Below, the maximum zone-centre phonon frequency without LO shift and density are listed for 13 elemental crystals. These values were obtained from calculations with SevenNet-0 in SevenNet 0.13.0.

| crystal | structure | max. phonon at Γ, no LO shift (cm⁻¹) | density (g/cm³) |
|---|---|---|---|
| Ta | hcp | 97.69 | 15.99 |
| Hf | hcp | 87.77 | 13.18 |
| Fe | hcp | 217.47 | 9.04 |
| Zr | hcp | 99.74 | 6.45 |
| Ge | Ia-3 | 183.35 | 5.51 |
| Sn | P6_3/mmc | 155.72 | 5.38 |
| Ge | diamond | 200.50 | 5.07 |
| Ge | P6_3/mmc | 202.30 | 5.07 |
| C | diamond | 1101.51 | 3.50 |
| Si | R-3 | 335.84 | 2.56 |
| Si | diamond | 416.92 | 2.29 |
| Si | P6_3/mmc | 412.63 | 2.27 |
| Si | I4/mmm | 453.16 | 2.19 |

The highest maximum zone-centre phonon frequency without LO shift in the table is found for C (1101.51 cm⁻¹), and the lowest for Hf (87.77 cm⁻¹). A tendency can be seen for the maximum zone-centre phonon frequency without LO shift to be lower where the density is higher. This does not hold for Fe and Sn. The density of Fe is higher (9.04 g/cm³ against 5.38 g/cm³), but its maximum zone-centre phonon frequency without LO shift is higher, at 217.47 cm⁻¹ against 155.72 cm⁻¹.